Calculated density of states near the Fermi level and work function of films that contain cobalt

This table lists the density of states near the Fermi level and work function of 7 films that contain cobalt. All values were calculated with LDA in GPAW. The structures used here are not relaxed with the same method. They were relaxed earlier with r2SCAN.

| crystal | crystal structure | film | DOS within 0.2 eV of the Fermi level (states/eV per atom) | work function (eV) |
|---|---|---|---|---|
| CoP(100) | Pnma | 5.0 Å | 0.852 | 5.40 |
| CoNi2Si6(100) | I4/mmm | 7.6 Å | 0.258 | 5.12 |
| CoNiB2(001) | P2_1/m | 16.0 Å | 0.486 | 4.96 |
| TiCoSi4(010) | Amm2 | 6.9 Å | 0.425 | 4.75 |
| CoWP(001) | Pnma | 6.7 Å | 0.632 | 4.55 |
| TiTaAl3Co(010) | Amm2 | 7.3 Å | 0.726 | 4.34 |
| LiCoAs(001) | P4/nmm | 18.2 Å | 0.823 | 3.14 |

We see no clear connection between the work function and the density of states near the Fermi level of these crystals. The largest work function here is that of CoP(100), 5.40 eV, and the smallest is that of LiCoAs(001), 3.14 eV.